## Results for crystals that contain oxygen: effective hole mass, net spin moment per atom and effective electron mass

The table gives effective hole mass, net spin moment per atom and effective electron mass for 6 crystals that contain oxygen, calculated with LDA+U in SIESTA. The structures had been relaxed beforehand with PBEsol. Mean atomic mass is taken from the formula rather than calculated.

```
crystal   structure  hole mass (mₑ)  mean atomic mass (u)  net moment per atom (μB)  electron mass (mₑ)
Ba3VMnO8        R3m           3.457                 49.68                       0.2                1.84
Sr3VMnO8        R3m           3.182                 38.21                       0.2                1.70
Ca3VO4        Pm-3m           2.940                 29.40                       0.0                0.92
NiCO3          R-3c           2.551                 23.74                       0.0                3.09
MnCO3          R-3c           2.090                 22.99                       0.0                1.38
VMnCuO4        Cmcm           1.985                 33.35                       0.7                3.20
```

The effective hole mass ranges from 1.985 mₑ for VMnCuO4 to 3.457 mₑ for Ba3VMnO8. Crystals with a higher mean atomic mass mostly have a larger effective hole mass as well. Not every pair follows the tendency. VMnCuO4 has a higher mean atomic mass than NiCO3 (33.35 u and 23.74 u), but its effective hole mass is smaller (1.985 mₑ and 2.551 mₑ).